# Defect formation energy and maximum shift of a host atom of silicon vacancies in crystals that contain germanium

The table below lists the defect formation energy and maximum shift of a host atom of 12 silicon vacancies in crystals that contain germanium, all of which I calculated with PBE in GPAW.

```
crystal   crystal structure                                        defect  defect formation energy (eV)  max. shift of a host atom (Å)
Si5GeN8                  Pm    Si vacancy (site 4 of 5), cell of 27 atoms                         11.13                          0.148
Si3GeO8                Cmmm    Si vacancy (site 1 of 2), cell of 23 atoms                         13.36                          0.168
Si7Ge                 I-42m    Si vacancy (site 1 of 3), cell of 31 atoms                          3.44                          0.184
SiGe3O8                P2/m                  Si vacancy, cell of 47 atoms                         13.32                          0.247
Si11Ge                 P3m1  Si vacancy (site 10 of 11), cell of 35 atoms                          3.47                          0.268
Si3Ge3N8                 R3                  Si vacancy, cell of 27 atoms                          9.54                          0.295
Si3Ge3C2               P3m1    Si vacancy (site 1 of 3), cell of 31 atoms                          2.08                          0.325
Si7Ge3                   C2    Si vacancy (site 3 of 4), cell of 39 atoms                          3.26                          0.327
Si3Ge5                P-43m                  Si vacancy, cell of 31 atoms                          2.64                          0.349
SiGe                     Cm    Si vacancy (site 4 of 4), cell of 31 atoms                          2.76                          0.454
PtRuSiGe               P2_1                  Si vacancy, cell of 31 atoms                          1.12                          0.464
Si2Ge                  C2/m    Si vacancy (site 3 of 4), cell of 23 atoms                          2.24                          0.488
```

The maximum shift of a host atom ranges from 0.148 Å for the Si vacancy in Si5GeN8 to 0.488 Å for the Si vacancy in Si2Ge. A higher defect formation energy mostly goes with a smaller maximum shift of a host atom in this table.

The Si vacancy in SiGe has a higher defect formation energy than the Si vacancy in Si3Ge3C2 (2.76 eV against 2.08 eV), yet its maximum shift of a host atom is larger: 0.454 Å against 0.325 Å. The Si vacancy in Si3Ge3N8 and the Si vacancy in Si7Ge depart from the tendency as well. Although the Si vacancy in Si3Ge3N8 has the higher defect formation energy of the two (9.54 eV versus 3.44 eV), its maximum shift of a host atom (0.295 Å) is larger than that of the Si vacancy in Si7Ge (0.184 Å). All defects here are neutral. Their energies refer to atoms exchanged with the pure elements.